### Scandium-doped crystals: calculated change in volume per atom, distance to the site's neighbours and substitution energy

The following table reports calculated values of the change in volume per atom, distance to the site's neighbours and substitution energy for 9 scandium-doped crystals, obtained at the PET-OMat-S level in UPET 0.3.1.

| crystal | crystal structure | defect | change in volume (%) | mean distance to neighbours (Å) | substitution energy (eV) |
|---|---|---|---|---|---|
| Ge3N4 | Fd-3m | Sc-doped, cell of 28 atoms | 2.38 | 2.141 | -1.6 |
| Ti2Si3C5 | P3m1 | Sc-doped, cell of 30 atoms | 1.54 | 2.167 | 1.2 |
| TiC | rock salt | Sc-doped, cell of 32 atoms | 1.35 | 2.233 | 1.2 |
| TiSi3C4 | P-4m2 | Sc-doped, cell of 32 atoms | 1.31 | 2.163 | 1.0 |
| Hf2TaWC3 | R3m | Sc-doped, cell of 28 atoms | 0.77 | 2.288 | 0.2 |
| HfSiO4 | I4_1/amd | Sc-doped, cell of 36 atoms | 0.54 | 2.237 | 2.5 |
| TiPt3 | Cu3Au type | Sc-doped, cell of 32 atoms | 0.51 | 2.829 | -1.0 |
| Ba2ZrSnO6 | P4/mmm | Sc-doped, cell of 30 atoms | 0.23 | 2.814 | 1.0 |
| Zr3TiN4 | R-3m | Sc-doped, cell of 32 atoms | -0.40 | 2.258 | -0.6 |

Of the crystals in the table, Sc-doped TiPt3 has the largest distance to the site's neighbours, at 2.829 Å, while Sc-doped Ge3N4 has the smallest, at 2.141 Å. On the whole, the distance to the site's neighbours and the change in volume per atom move in opposite directions: where the distance to the site's neighbours is larger, the change in volume per atom is usually smaller. A counterexample is provided by Sc-doped TiPt3, whose distance to the site's neighbours is larger than that of Sc-doped Zr3TiN4 (2.829 Å against 2.258 Å) while its change in volume per atom is larger (0.51 % against -0.40 %). Those 4 crystals in the table that contain carbon show a mean distance to the site's neighbours of 2.213 Å, the rest one of 2.456 Å. A similar distance to the site's neighbours does not guarantee a similar change in volume per atom: Sc-doped TiC and Sc-doped Zr3TiN4, with 2.233 Å and 2.258 Å, have changes in volume per atom of 1.35 % and -0.40 %. Only neutral defects are considered, and their energies are stated for atoms exchanged with the pure elements.